I computed maximum shift of a host atom, outward shift of the neighbours and defect formation energy for 9 point defects in crystals that contain silicon with PET-OMat-S, using UPET. The results are in the table.

| crystal | crystal structure | defect | max. shift of a host atom (Å) | mean outward shift of neighbours (Å) | defect formation energy (eV) |
|---|---|---|---|---|---|
| SiGe | zinc blende | Ge vacancy, cell of 31 atoms | 0.33 | -0.3 | 3.5 |
| ScTaRu2Si2 | Pmn2_1 | Ru-on-Ta antisite, cell of 24 atoms | 0.16 | 0.0 | 0.7 |
| TaWSi4 | Cmmm | Ta vacancy, cell of 35 atoms | 0.07 | 0.0 | 3.8 |
| Si7Ge5 | Cm | Ge vacancy (site 4 of 5), cell of 23 atoms | 0.36 | -0.1 | 2.6 |
| Si5Ge2 | Cm | Si vacancy (site 1 of 10), cell of 27 atoms | 2.02 | -0.6 | 3.1 |
| TiSi | Pnma | Ti vacancy, cell of 31 atoms | 0.12 | -0.1 | 3.0 |
| Si15Ge | Amm2 | Si vacancy (site 6 of 8), cell of 31 atoms | 0.11 | -0.1 | 3.6 |
| Si7Ge7Sn2 | C2 | Ge vacancy (site 4 of 4), cell of 31 atoms | 0.70 | -0.3 | 2.3 |
| SiGe5N8 | R-3m | N vacancy (next to 4 Ge), cell of 27 atoms | 0.16 | 0.0 | 1.9 |

A larger outward shift of the neighbours tends to go with a smaller maximum shift of a host atom, though not in every case. The Ru-on-Ta antisite in ScTaRu2Si2 and the Si vacancy in Si15Ge go against this. The Ru-on-Ta antisite in ScTaRu2Si2 has the larger outward shift of the neighbours (0.0 Å against -0.1 Å), yet its maximum shift of a host atom is larger: 0.16 Å against 0.11 Å. The maximum shift of a host atom is largest for the Si vacancy in Si5Ge2, with 2.02 Å, and smallest for the Ta vacancy in TaWSi4, with 0.07 Å.